For 14 crystals of space group C2/c I calculated the density, mean nearest-neighbour distance and minimum direct gap with PBEsol, using GPAW. The results are in the table. The mean atomic mass needs no calculation beyond the formula itself.

| crystal | density (g/cm³) | mean nearest-neighbour distance (Å) | mean atomic mass (u) | minimum direct gap (eV) |
|---|---|---|---|---|
| Pb3TeSe2 | 8.393 | 3.057 | 151.19 | 0.26 |
| NaSbS2 | 3.778 | 2.571 | 52.22 | 0.51 |
| PdAs2 | 7.331 | 2.428 | 85.42 | 0.49 |
| PdP2 | 5.661 | 2.254 | 56.12 | 0.56 |
| FeP4 | 4.176 | 2.193 | 35.95 | 0.96 |
| Sc2AlN3 | 4.271 | 2.126 | 26.49 | 1.49 |
| LuTaO4 | 9.903 | 1.959 | 69.99 | 4.00 |
| ScTaO4 | 7.385 | 1.944 | 48.32 | 3.77 |
| YNbO4 | 5.674 | 1.942 | 40.97 | 3.71 |
| Ta2O5 | 8.736 | 1.899 | 63.13 | 3.28 |
| CaTiSiO5 | 3.528 | 1.780 | 24.50 | 3.17 |
| NaInSi2O6 | 4.091 | 1.753 | 29.00 | 3.78 |
| V2O5 | 4.232 | 1.696 | 25.98 | 1.39 |
| CO2 | 3.174 | 1.372 | 14.67 | 5.61 |

I get the highest density for LuTaO4, at 9.903 g/cm³, and the lowest density for CO2, at 3.174 g/cm³. As a rule in this table, a higher mean atomic mass goes together with a higher density.

One pair that does not fit is NaSbS2 (mean atomic mass 52.22 u, density 3.778 g/cm³) and Sc2AlN3 (mean atomic mass 26.49 u, density 4.271 g/cm³). The mean atomic mass of NaSbS2 is higher, and still its density is lower. Density is mean atomic mass divided by volume per atom. For NaSbS2 the mean atomic mass is higher than for Sc2AlN3, but the volume per atom is larger still, 22.950 Å³ against 10.298 Å³. This outweighs the mass, so NaSbS2 comes out less dense. Likewise, Pb3TeSe2 does not follow the trend when set against LuTaO4: with 151.19 u its mean atomic mass is higher than the 69.99 u of LuTaO4, and still its density is lower (8.393 g/cm³ vs. 9.903 g/cm³). Although the atoms of Pb3TeSe2 are heavier than those of LuTaO4, Pb3TeSe2 is less dense. The reason is the volume per atom: 29.911 Å³ for Pb3TeSe2 against 11.736 Å³ for LuTaO4. Density is mean atomic mass divided by that volume. Among the entries, 3 crystals contain tantalum. Their mean density is 8.675 g/cm³, while the others average 4.937 g/cm³.